Listed below are 10 crystals of three elements with their formation energy and mean nearest-neighbour distance. The values were calculated in Quantum ESPRESSO at the PBE level. Unlike the other columns, the mean atomic mass followed directly from the chemical formula.

| crystal | formation energy (eV/atom) | mean nearest-neighbour distance (Å) | mean atomic mass (u) |
|---|---|---|---|
| Ta3Nb3Sb2 (R32) | −0.186 | 2.724 | 133 |
| GaIn2Se3 (Immm) | −0.410 | 2.869 | 89 |
| In5As2P3 (I-4m2) | −0.233 | 2.609 | 82 |
| Ti4Co5Pt (P4/mmm) | −0.314 | 2.502 | 68 |
| CoMoSi (P-62m) | −0.409 | 2.377 | 61 |
| CuAgCl2 (P4/mmm) | −0.289 | 2.698 | 61 |
| NbMnN (I4_1md) | −0.434 | 2.079 | 54 |
| ScZr3Si4 (Imm2) | −0.916 | 2.600 | 54 |
| Co7AgO8 (R-3m) | −0.542 | 2.021 | 41 |
| Sc3AlO6 (Cm) | −3.290 | 1.978 | 26 |

The largest mean nearest-neighbour distance in the table, 2.869 Å, was found for GaIn2Se3. The smallest, 1.978 Å, was found for Sc3AlO6. In most cases, a larger mean nearest-neighbour distance went with a higher mean atomic mass. The tendency did not hold for ScZr3Si4 and CoMoSi. ScZr3Si4 had a mean nearest-neighbour distance of 2.600 Å and a mean atomic mass of 54 u, while CoMoSi had 2.377 Å and 61 u, so the larger mean nearest-neighbour distance came with the lower mean atomic mass. Although Ta3Nb3Sb2 and CuAgCl2 were almost equal in mean nearest-neighbour distance (2.724 Å and 2.698 Å), their mean atomic mass was not: 133 u for Ta3Nb3Sb2 and 61 u for CuAgCl2.